**Results for crystals that contain tin: mean nearest-neighbour distance and extinction coefficient at 589 nm**

Listed below are the mean nearest-neighbour distance and extinction coefficient at 589 nm of 16 crystals that contain tin, as calculated with r2SCAN in VASP 6.6.1. The mean atomic mass in the table is not a calculated result. It follows directly from the formula.

```
crystal      structure  mean nearest-neighbour distance (Å)  mean atomic mass (u)  extinction coefficient at 589 nm
HgSnSe            Cmme                                 2.83                 132.8                             3.016
Sn3Te2Se        I4/mmm                                 3.07                 115.1                             5.156
ZnIn2SnSb4        Pmm2                                 2.75                 112.6                             1.489
Ag3Sn             Imm2                                 2.92                 110.6                             4.677
CdSnSe            Cmme                                 2.87                 103.4                             3.633
Ni6PtSn         P4/mmm                                 2.56                  83.2                             4.158
Cu2ZnSnSe4       I-42m                                 2.44                  78.4                             0.681
Ba3SnO4           Amm2                                 2.43                  74.3                             0.000
MgSn2SeS2       I4/mmm                                 2.67                  67.5                             1.370
Ba2SnO4         I4/mmm                                 2.24                  65.3                             0.000
SiSn6O8          F-43m                                 1.94                  57.9                             0.014
Sr2ZrSnO6       P4/mmm                                 2.21                  48.1                             0.000
Ca12SiSn3O4      Im-3m                                 2.60                  46.5                             0.850
SrCaSn2O6       P4/mmm                                 2.18                  46.1                             0.000
TiSnO3            P4mm                                 1.95                  42.9                             0.000
Ca12Si3SnO4      Im-3m                                 2.56                  37.4                             0.813
```

Crystals with a higher extinction coefficient at 589 nm mostly have a larger mean nearest-neighbour distance as well. Ni6PtSn and ZnIn2SnSb4 go against this tendency. With an extinction coefficient at 589 nm of 4.158, Ni6PtSn is above ZnIn2SnSb4 (1.489), while the mean nearest-neighbour distance of Ni6PtSn, 2.56 Å, is smaller than that of ZnIn2SnSb4, 2.75 Å. The mean extinction coefficient at 589 nm is 0.210 for the 8 crystals that contain oxygen and 3.022 for all others.